Results for crystals that contain aluminium: formation energy, density of states near the Fermi level and volume per atom

Listed here are the formation energy, density of states near the Fermi level and volume per atom of 7 crystals that contain aluminium, as obtained from LDA calculations run in GPAW. Mind that the mean atomic mass is not calculated here. It is fixed by the chemical formula. Keep in mind that LDA tends to give slightly smaller volumes than measured. The densities are therefore slightly too high.

```json
[
  {"crystal": "Al3Ag", "structure": "Cu3Au type", "formation energy (eV/atom)": 0.01, "DOS within 0.2 eV of the Fermi level (states/eV per atom)": 0.338, "volume per atom (Å³)": 15.993, "mean atomic mass (u)": 47},
  {"crystal": "Al7Cu", "structure": "Cmmm", "formation energy (eV/atom)": -0.02, "DOS within 0.2 eV of the Fermi level (states/eV per atom)": 0.343, "volume per atom (Å³)": 15.094, "mean atomic mass (u)": 32},
  {"crystal": "VAl", "structure": "Cmmm", "formation energy (eV/atom)": -0.21, "DOS within 0.2 eV of the Fermi level (states/eV per atom)": 0.606, "volume per atom (Å³)": 13.503, "mean atomic mass (u)": 39},
  {"crystal": "Al5Ir", "structure": "Pmmm", "formation energy (eV/atom)": -0.30, "DOS within 0.2 eV of the Fermi level (states/eV per atom)": 0.370, "volume per atom (Å³)": 14.633, "mean atomic mass (u)": 55},
  {"crystal": "TaAl3", "structure": "I4/mmm", "formation energy (eV/atom)": -0.33, "DOS within 0.2 eV of the Fermi level (states/eV per atom)": 0.147, "volume per atom (Å³)": 15.239, "mean atomic mass (u)": 65},
  {"crystal": "NbAlCuPt", "structure": "F-43m", "formation energy (eV/atom)": -0.43, "DOS within 0.2 eV of the Fermi level (states/eV per atom)": 0.588, "volume per atom (Å³)": 14.449, "mean atomic mass (u)": 95},
  {"crystal": "Al2CoRu", "structure": "P4/mmm", "formation energy (eV/atom)": -0.63, "DOS within 0.2 eV of the Fermi level (states/eV per atom)": 0.579, "volume per atom (Å³)": 12.021, "mean atomic mass (u)": 53}
]
```

The largest volume per atom in the table belongs to Al3Ag, at 15.993 Å³. The smallest belongs to Al2CoRu, at 12.021 Å³. As a rule, the density of states near the Fermi level is lower where the volume per atom is larger, though the rule is not strict. One exception is Al3Ag. Its volume per atom is larger than that of TaAl3 (15.993 Å³ against 15.239 Å³), and still its density of states near the Fermi level, at 0.338 states/eV per atom, is higher than that of TaAl3, at 0.147 states/eV per atom.